### Crystals that contain nitrogen: shear modulus, Poisson's ratio, transverse speed of sound and mean nearest-neighbour distance

In this exercise we look at 18 crystals that contain nitrogen. For each one, the shear modulus, Poisson's ratio, transverse speed of sound and mean nearest-neighbour distance were calculated with PBE, using the unnamed plane-wave code.

| crystal | structure | shear modulus (GPa) | Poisson's ratio | transverse speed of sound (km/s) | mean nearest-neighbour distance (Å) |
|---|---|---|---|---|---|
| Si2N2O | Cmc2_1 | 94 | 0.21 | 5.86 | 1.68 |
| V3Bi3N8 | Pm | 22 | 0.28 | 1.89 | 1.94 |
| GaN | zinc blende | 103 | 0.25 | 4.17 | 1.97 |
| Zr3Ge3N8 | R-3m | 99 | 0.28 | 4.11 | 2.00 |
| Sc2GaN3 | P3m1 | 50 | 0.34 | 3.50 | 2.04 |
| Fe8CN | Fm-3m | 23 | 0.38 | 1.79 | 2.04 |
| ZrHfCrN3 | I4mm | 139 | 0.24 | 3.94 | 2.13 |
| TiMoN2 | P6_3/mmc | 207 | 0.22 | 5.36 | 2.15 |
| MoN | NiAs type | 119 | 0.34 | 3.62 | 2.18 |
| Ti3InN4 | Pm-3m | 139 | 0.26 | 4.73 | 2.19 |
| TaNbN2 | Pc | 242 | 0.20 | 4.60 | 2.22 |
| Ta3NbN4 | C2 | 247 | 0.20 | 4.34 | 2.22 |
| TaNb3N4 | C2 | 237 | 0.20 | 4.92 | 2.22 |
| TaNbN2 | P-3m1 | 192 | 0.25 | 4.09 | 2.23 |
| Sc3InN4 | I4/mmm | 129 | 0.22 | 4.91 | 2.25 |
| Sc4InN5 | R-3m | 129 | 0.23 | 5.01 | 2.26 |
| Hf4CN3 | Pm-3m | 170 | 0.23 | 3.57 | 2.29 |
| GaIn2Sb2N | P3m1 | 20 | 0.32 | 1.85 | 2.45 |

- Now compare transverse speed of sound with Poisson's ratio. On the whole, the crystals with a higher transverse speed of sound are the ones whose Poisson's ratio is lower.
- Compare Sc4InN5 and Ta3NbN4. Sc4InN5 has the higher transverse speed of sound, 5.01 km/s against 4.34 km/s. But its Poisson's ratio, 0.23, is higher than the 0.20 of Ta3NbN4.
- Here is one more exception to the tendency. Compare Ti3InN4 (transverse speed of sound: 4.73 km/s, Poisson's ratio: 0.26) with Hf4CN3 (transverse speed of sound: 3.57 km/s, Poisson's ratio: 0.23). Of the two, Ti3InN4 has the higher transverse speed of sound, but its Poisson's ratio is higher.
- Look at MoN next to Hf4CN3: a transverse speed of sound of 3.62 km/s against 3.57 km/s is hardly a difference, but a Poisson's ratio of 0.34 against 0.23 clearly is.
- If we pick out the 4 crystals that contain niobium, their mean Poisson's ratio is 0.21, compared with 0.27 for the remaining ones.